### Computed values for films that contain oxygen: ionisation energy, electron affinity and band gap

The table lists the ionisation energy, electron affinity and band gap of 16 films that contain oxygen, calculated with PBE+rVV10L in VASP 6.6.1. Before these calculations, the structures had been relaxed with PBE.

```
crystal        crystal structure                    film  ionisation energy (eV)  electron affinity (eV)  band gap (eV)
ZrSiO4(001)               I4_1/a                   8.0 Å                   7.399                     3.4           4.00
LuTaO4(001)                 P2/c                   7.9 Å                   6.326                     3.2           3.15
CaLaAlO4(100)               I4mm                   9.3 Å                   4.492                     1.8           2.67
HfO2(100)               P4_2/nmc                   5.4 Å                   4.773                     2.3           2.44
TiO2(001)                   Pnma                   9.1 Å                   6.590                     4.2           2.44
TaNbO5(100)               Pmn2_1                   5.8 Å                   6.196                     3.9           2.27
HfSnO4(001)                 P2/c                   7.9 Å                   5.967                     3.9           2.09
BaSrO2(110)               P4/mmm                   8.2 Å                   3.111                     1.4           1.74
Ge2N2O(110)                 Imm2                  11.8 Å                   6.830                     5.2           1.65
In2O3(0001)                 R-3c                   9.8 Å                   6.452                     5.2           1.30
CaMgZnO3(001)                  –  9 Å, Ca at the surface                   2.970                     1.7           1.25
Mg2ZnO3(001)                   –  9 Å, Mg at the surface                   4.439                     3.2           1.24
SnO2(100)                   Pbcn                   7.2 Å                   7.937                     6.8           1.17
NaLaO2(110)             I4_1/amd                   5.1 Å                   3.089                     2.0           1.06
Ta2O5(010)                  Cmmm                  19.7 Å                   5.624                     4.7           0.95
MgZnCdO3(001)                  –  9 Å, Cd at the surface                   4.524                     4.4           0.17
```

On the whole, the electron affinity and the ionisation energy rise together: where the electron affinity is larger, the ionisation energy is mostly higher too. Compare Ta2O5(010) with ZrSiO4(001): the electron affinity is larger for Ta2O5(010) (4.7 eV) than for ZrSiO4(001) (3.4 eV), while the ionisation energy of Ta2O5(010) (5.624 eV) is lower than that of ZrSiO4(001) (7.399 eV). This is an exception to the tendency. With 7.937 eV, the ionisation energy of SnO2(100) is the highest in the table. The ionisation energy of CaMgZnO3(001), 2.970 eV, is the lowest. A mean ionisation energy of 3.978 eV is found for the 3 crystals that contain magnesium, against 5.753 eV for the remaining ones.